### Results for crystals that contain scandium: band gap and mean nearest-neighbour distance

Values of band gap and mean nearest-neighbour distance for 10 crystals that contain scandium are given below. They were calculated with the unnamed code at the PBEsol level. Mean atomic mass comes from the chemical formula, not from the calculations.

```
crystal                band gap (eV)  mean atomic mass (u)  mean nearest-neighbour distance (Å)
ScPtBi (half-Heusler)          0.000                 149.7                                 2.79
Sc7Cl10 (C2/m)                 0.000                  39.4                                 2.50
ScIn4BAs5N (P3m1)              0.000                  75.3                                 2.36
ScHg2SbO6 (Fm-3m)              0.000                  66.4                                 2.14
ScAl3N4 (Pm-3m)                1.957                  22.7                                 2.09
SrSc2NbO6 (R32)                0.000                  36.6                                 2.00
ScGaO3 (P6_3cm)                3.281                  32.5                                 1.96
ScAl3N4 (Amm2)                 3.010                  22.7                                 1.90
ScAlO3 (Pnma)                  3.444                  24.0                                 1.85
ScB2N3 (C2/m)                  0.000                  18.1                                 1.56
```

Crystals with a larger mean nearest-neighbour distance mostly have a higher mean atomic mass as well. Compare ScAl3N4 (Pm-3m) with ScGaO3. The mean nearest-neighbour distance is 2.09 Å for ScAl3N4 (Pm-3m) and 1.96 Å for ScGaO3. The mean atomic mass is 22.7 u for ScAl3N4 (Pm-3m) and 32.5 u for ScGaO3, so ScAl3N4 (Pm-3m) has the lower mean atomic mass despite its larger mean nearest-neighbour distance. Of all crystals listed, ScPtBi has the largest mean nearest-neighbour distance (2.79 Å) and ScB2N3 the smallest (1.56 Å).

With PBEsol, the calculated band gaps are usually below the measured ones. The calculations say nothing about whether each crystal can be made. Some of them exist only on paper.